### Crystals of space group P6_3mc that contain carbon: lattice parameter a, Young's modulus, minimum optical phonon frequency and elastic constant C33

The table lists the lattice parameter a, Young's modulus, minimum optical phonon frequency and elastic constant C33 of 8 crystals of space group P6_3mc that contain carbon, all calculated with PBE in the unnamed plane-wave code.

| crystal | a (Å) | Young's modulus (GPa) | min. optical phonon at Γ (cm⁻¹) | C33 (GPa) |
|---|---|---|---|---|
| TiNbAlC | 3.078 | 278.0 | 86.04 | 272.40 |
| SiSnC2 | 3.342 | 275.4 | 83.70 | 396.41 |
| MoSiC2 | 3.113 | 262.0 | 79.42 | 430.39 |
| NbSiC2 | 3.224 | 241.4 | 84.23 | 325.43 |
| ScNbInC | 3.249 | 208.2 | 60.00 | 224.02 |
| TaC | 3.429 | 170.8 | 49.22 | 269.00 |
| HfSiC2 | 3.368 | 156.7 | 47.25 | 266.26 |
| ZrSiC2 | 3.377 | 128.0 | 46.44 | 250.92 |

Among these crystals, TiNbAlC has the smallest lattice parameter a, 3.078 Å, and TaC the largest, 3.429 Å. On the whole, the lattice parameter a is smaller where the minimum optical phonon frequency is higher, although the rule is not strict. One exception is SiSnC2, which has a higher minimum optical phonon frequency than MoSiC2 (83.70 cm⁻¹ against 79.42 cm⁻¹) but a larger lattice parameter a (3.342 Å against 3.113 Å).